Results for crystals that contain oxygen: band gaps

Below you will find band gaps of 10 crystals that contain oxygen. The numbers come from PBE+D3 calculations run in VASP. Structural relaxation was done separately and earlier, with PBE. Unlike the other columns, mean atomic mass follows from the chemical formula alone.

```
crystal         mean atomic mass (u)  band gap (eV)
SiCO4 (C222_1)                 17.35            6.4
MgSiO3 (R-3)                   20.08            5.8
SiGeO4 (C2)                    27.45            4.3
MgSeO4 (Cmcm)                  27.88            2.9
LaAgO2 (R-3m)                  69.69            2.9
Mg2GeSnO6 (R3)                 33.59            2.4
Ga3InO6 (R-3)                  42.00            1.8
Cd2SnO4 (Pbam)                 58.22            0.4
Zn3CdO4 (Cm)                   46.57            0.4
ZnSnO3 (P2/c)                  46.42            0.0
```

Sorting by mean atomic mass mostly sorts by band gap in reverse: crystals with a higher mean atomic mass generally show a smaller band gap. The trend breaks for LaAgO2 and ZnSnO3. With 69.69 u against 46.42 u, the mean atomic mass of LaAgO2 is higher, while its band gap of 2.9 eV is larger than the 0.0 eV of ZnSnO3.